### Scandium vacancies: maximum gap near the Fermi level, outward shift of the neighbours and maximum shift of a host atom

Listed in this table are 15 scandium vacancies, together with their maximum gap near the Fermi level, outward shift of the neighbours and maximum shift of a host atom. All values were calculated with PBE using VASP 6.6.1.

```
crystal     crystal structure                                             defect  max. gap near the Fermi level (eV)  mean outward shift of neighbours (Å)  max. shift of a host atom (Å)
Sc3AlInN5                Imm2         Sc vacancy (site 1 of 3), cell of 29 atoms                                 1.5                                  0.18                          0.196
Sc3AlGa2N6               C2/m         Sc vacancy (site 2 of 2), cell of 35 atoms                                 1.6                                  0.11                          0.135
Sc2ZnO4                   R3m         Sc vacancy (5-fold site), cell of 27 atoms                                 3.1                                  0.22                          0.805
Sc4GaInN6                C2/m         Sc vacancy (site 1 of 2), cell of 23 atoms                                 1.4                                  0.15                          0.185
ScInS3               P6_3/mmc                       Sc vacancy, cell of 29 atoms                                 0.7                                 −0.07                          0.130
YSc3In2N6                Pmm2         Sc vacancy (site 1 of 3), cell of 23 atoms                                 1.7                                  0.21                          0.255
Sc4Se3S3                    –  Sc vacancy (site 2 of 2), sheet, cell of 19 atoms                                 1.3                                  0.37                          1.825
Sc2GeTe4                I-4m2         Sc vacancy (site 1 of 2), cell of 34 atoms                                 0.5                                  0.05                          0.099
Sc2AlN3                  Immm                       Sc vacancy, cell of 29 atoms                                 1.1                                  0.12                          0.177
ScAl3N4                  Pmm2                       Sc vacancy, cell of 31 atoms                                 1.9                                  0.15                          0.198
ScGaN2                   R-3m                       Sc vacancy, cell of 27 atoms                                 1.9                                  0.12                          0.119
ScGaCu2O4               P-3m1                       Sc vacancy, cell of 31 atoms                                 0.5                                  0.17                          0.166
Sc2SeC                    R3m         Sc vacancy (7-fold site), cell of 27 atoms                                 0.4                                  0.49                          0.495
Sc6InN7                  Immm         Sc vacancy (site 1 of 3), cell of 27 atoms                                 1.0                                  0.15                          0.155
Sc2InN3                  C2/m         Sc vacancy (site 2 of 3), cell of 23 atoms                                 1.6                                  0.15                          0.150
```

Of the crystals in the table, the Sc vacancy in Sc2SeC has the largest outward shift of the neighbours, at 0.49 Å, and the Sc vacancy in ScInS3 the smallest, at −0.07 Å. A tendency is apparent: the outward shift of the neighbours is mostly larger in those crystals where the maximum shift of a host atom is larger.

The tendency does not hold for the Sc vacancy in Sc2AlN3 and the Sc vacancy in Sc2InN3. With a maximum shift of a host atom of 0.177 Å, the Sc vacancy in Sc2AlN3 lies above the Sc vacancy in Sc2InN3 at 0.150 Å, yet the outward shift of the neighbours of the Sc vacancy in Sc2AlN3 is smaller, with 0.12 Å against 0.15 Å. Another departure concerns the Sc vacancy in ScAl3N4 and the Sc vacancy in ScGaCu2O4. Although the Sc vacancy in ScAl3N4 possesses the larger maximum shift of a host atom of the two, 0.198 Å as opposed to 0.166 Å, its outward shift of the neighbours of 0.15 Å is smaller than that of the Sc vacancy in ScGaCu2O4, which is 0.17 Å.